### Crystals that contain titanium: calculated net spin moment per atom, degree of spin polarisation near the Fermi level and density of states near the Fermi level

Calculations with MS2 in VASP 6.6.1 were carried out for 6 crystals that contain titanium, and the resulting net spin moment per atom, degree of spin polarisation near the Fermi level and density of states near the Fermi level are collected below. Prior to these calculations, the structures had been relaxed with PBE.

<table>
<tr><th>crystal</th><th>net moment per atom (μB)</th><th>degree of spin polarisation (%)</th><th>DOS within 0.2 eV of the Fermi level (states/eV per atom)</th></tr>
<tr><td>TiCo4W (F-43m)</td><td>0.96</td><td>31.08</td><td>0.894</td></tr>
<tr><td>TiSn (P-3m1)</td><td>0.64</td><td>29.28</td><td>0.827</td></tr>
<tr><td>TiSiSnC (P3m1)</td><td>0.07</td><td>15.99</td><td>0.607</td></tr>
<tr><td>ZrTiNbO6 (P3m1)</td><td>0.11</td><td>100.00</td><td>0.438</td></tr>
<tr><td>Na2Ti2Sb2O (I4/mmm)</td><td>0.15</td><td>3.96</td><td>0.390</td></tr>
<tr><td>TiNbPb2O6 (P4/mmm)</td><td>0.07</td><td>26.02</td><td>0.248</td></tr>
</table>

A larger net spin moment per atom mostly goes with a higher density of states near the Fermi level. An exception is seen for Na2Ti2Sb2O and TiSiSnC: Na2Ti2Sb2O has the larger net spin moment per atom of the two (0.15 μB against 0.07 μB), yet its density of states near the Fermi level is lower (0.390 states/eV per atom against 0.607 states/eV per atom).